**Minimum direct gaps of crystals of space group P2**

For 8 crystals of space group P2, the minimum direct gaps were calculated with LDA. The calculations were run in GPAW, and the results are collected in the table. The crystal structures had been relaxed with PBE+D3(BJ) before these calculations. The mean atomic mass is derived from the formula of each crystal rather than calculated.

```json
[
  {"crystal": "HfTiBr8", "mean atomic mass (u)": 87, "minimum direct gap (eV)": 1.757},
  {"crystal": "ZrTiCl8", "mean atomic mass (u)": 42, "minimum direct gap (eV)": 2.432},
  {"crystal": "ZrSnCl8", "mean atomic mass (u)": 49, "minimum direct gap (eV)": 2.233},
  {"crystal": "ZrHfI4Cl4", "mean atomic mass (u)": 92, "minimum direct gap (eV)": 1.854},
  {"crystal": "HfTiF8", "mean atomic mass (u)": 38, "minimum direct gap (eV)": 4.687},
  {"crystal": "HfTiCl8", "mean atomic mass (u)": 51, "minimum direct gap (eV)": 2.349},
  {"crystal": "ZrHfBr4Cl4", "mean atomic mass (u)": 73, "minimum direct gap (eV)": 2.827},
  {"crystal": "HfTiI8", "mean atomic mass (u)": 124, "minimum direct gap (eV)": 1.043}
]
```

Of all crystals in the table, HfTiI8 has the smallest minimum direct gap (1.043 eV) and HfTiF8 the largest (4.687 eV). In general, the minimum direct gap is smaller where the mean atomic mass is higher. An exception is found for ZrHfBr4Cl4 and ZrSnCl8: the mean atomic mass of ZrHfBr4Cl4 is higher (73 u against 49 u), yet its minimum direct gap is larger (2.827 eV against 2.233 eV).